For 6 elemental crystals, the Fermi velocity and density of states near the Fermi level were calculated with r2SCAN using the unnamed code, and the results are collected in the table below. Note on method: the structures were relaxed with PBEsol ahead of, and independently of, the calculations reported here.

```
crystal	structure	mean Fermi velocity (×10⁵ m/s)	DOS within 0.2 eV of the Fermi level (states/eV per atom)
Ni	hcp	2.4	1.654
Co	fcc	5.4	0.657
Os	hcp	8.3	0.561
Sn	I4_1/amd	13.6	0.429
Cu	fcc	11.4	0.283
Pd	fcc	3.0	2.004
```

Of the crystals listed, Sn has the highest Fermi velocity, at 13.6 ×10⁵ m/s, and Ni the lowest Fermi velocity, at 2.4 ×10⁵ m/s. The Fermi velocity and the density of states near the Fermi level broadly move in opposite directions: entries whose Fermi velocity is higher mostly have a density of states near the Fermi level that is lower. Sn and Cu illustrate an exception: the Fermi velocity of Sn (13.6 ×10⁵ m/s) is higher than that of Cu (11.4 ×10⁵ m/s), but the density of states near the Fermi level of Sn (0.429 states/eV per atom) is higher than that of Cu (0.283 states/eV per atom).